For 9 crystals of two elements, the mean nearest-neighbour distance and density were calculated with MACE-MPA-0, using MACE. The results are given in the following table. The column for the mean atomic mass was determined by the formula of each compound, not by the calculations.

```
crystal	mean nearest-neighbour distance (Å)	density (g/cm³)	mean atomic mass (u)
TiO2 (Fd-3m)	1.823	1.8	27
Si7Ge (P3m1)	2.378	2.7	34
Sr2Si (Pnma)	3.178	3.5	68
SiGe (P2_1)	2.431	4.2	50
Cd3P2 (P4_2/nmc)	2.572	5.4	80
LaGa6 (P4/nbm)	2.637	6.4	80
BiSe (rock salt)	3.069	8.3	144
NiSn (Pnma)	2.567	8.7	89
Ni5Cu3 (I4/mmm)	2.510	8.9	61
```

Of the crystals in the table, Sr2Si had the largest mean nearest-neighbour distance, at 3.178 Å, and TiO2 the smallest, at 1.823 Å. Crystals with a higher mean atomic mass generally also had a larger mean nearest-neighbour distance. A comparison of NiSn and Sr2Si gave a contrary result: NiSn had a higher mean atomic mass (89 u, against 68 u for Sr2Si), but its mean nearest-neighbour distance was smaller (2.567 Å, against 3.178 Å).